# Sheets that contain molybdenum: layer spacing, energy above the bulk and mean nearest-neighbour distance

We look at the layer spacing, energy above the bulk and mean nearest-neighbour distance of 21 sheets that contain molybdenum. The numbers are calculated, not measured. The method is PET-MAD-S 1.6+D3(BJ), and the program is UPET.

```
crystal          form  layer spacing (Å)  energy above the bulk (J/m²)  mean nearest-neighbour distance (Å)
V2MoSiO10    2 layers               4.49                         0.597                               1.6600
MoPBr        2 layers               6.36                         0.581                               2.4816
MoAsBr       2 layers               6.60                         0.569                               2.5567
W2MoS6       2 layers               6.14                         0.531                               2.4046
WMo2S6       2 layers               6.13                         0.528                               2.4036
WMoTeS3      2 layers               6.52                         0.528                               2.4498
WMoTe2S2     2 layers               6.64                         0.527                               2.5111
NbReMoS6     3 layers               6.11                         0.495                               2.4016
Mo2TeS3      2 layers               7.02                         0.487                               2.4476
Mo3Se2S4     2 layers               6.33                         0.486                               2.4294
WMoSe4       4 layers               6.59                         0.481                               2.5217
MoSeS        5 layers               6.36                         0.477                               2.4474
WMoSe2S2     2 layers               6.38                         0.475                               2.4459
WMoTe2Se2    2 layers               6.80                         0.474                               2.6101
Mo2SeS3      3 layers               6.30                         0.465                               2.4224
Mo2TeSe2S    2 layers               6.99                         0.452                               2.4897
MoSe2        3 layers               6.57                         0.451                               2.5252
Mo2TeSe3     2 layers               6.73                         0.451                               2.5549
Mo2Se3S      2 layers               6.51                         0.446                               2.4648
WMoTeSe3     2 layers               6.74                         0.446                               2.5496
Li2Mo6P3Cl3  2 layers               7.15                         0.443                               2.5157
```

- Of all crystals in the table, WMoTe2Se2 has the largest mean nearest-neighbour distance, at 2.6101 Å. The smallest mean nearest-neighbour distance belongs to V2MoSiO10, at 1.6600 Å.
- A larger mean nearest-neighbour distance usually means a larger layer spacing in this table. The link is a tendency, not an exact one.
- One exception is MoSe2 against Mo2TeS3. MoSe2 has the larger mean nearest-neighbour distance (2.5252 Å against 2.4476 Å). Yet its layer spacing is smaller: 6.57 Å against 7.02 Å.